**Elastic constant C44 and mean nearest-neighbour distance of crystals of two elements**

The table lists the elastic constant C44 and mean nearest-neighbour distance of 11 crystals of two elements. All values were calculated with LDA in SIESTA.

| crystal | C44 (GPa) | mean nearest-neighbour distance (Å) |
|---|---|---|
| VC (rock salt) | 199.02 | 2.0511 |
| Mg2Pb (antifluorite) | 28.67 | 2.9386 |
| TiO2 (I4_1/amd) | 35.10 | 1.9147 |
| PdTe2 (Pa-3) | 31.20 | 2.7162 |
| CoSi (P2_13) | 137.87 | 2.2858 |
| PtTe2 (Pa-3) | 33.80 | 2.7202 |
| Al2Au (antifluorite) | 55.02 | 2.5846 |
| ZnSe (rock salt) | 41.18 | 2.6044 |
| NbAs (I4_1md) | 76.24 | 2.5999 |
| PtSn2 (fluorite) | 18.43 | 2.7885 |
| In4Pt (Im-3m) | 34.19 | 2.6961 |

The elastic constant C44 is highest for VC and lowest for PtSn2. The values are 199.02 GPa and 18.43 GPa. As a rule of thumb, a higher elastic constant C44 comes with a smaller mean nearest-neighbour distance in this table. Some crystals do not follow it. One exception is NbAs. It has a higher elastic constant C44 than TiO2 (76.24 GPa against 35.10 GPa), but its mean nearest-neighbour distance is larger (2.5999 Å against 1.9147 Å).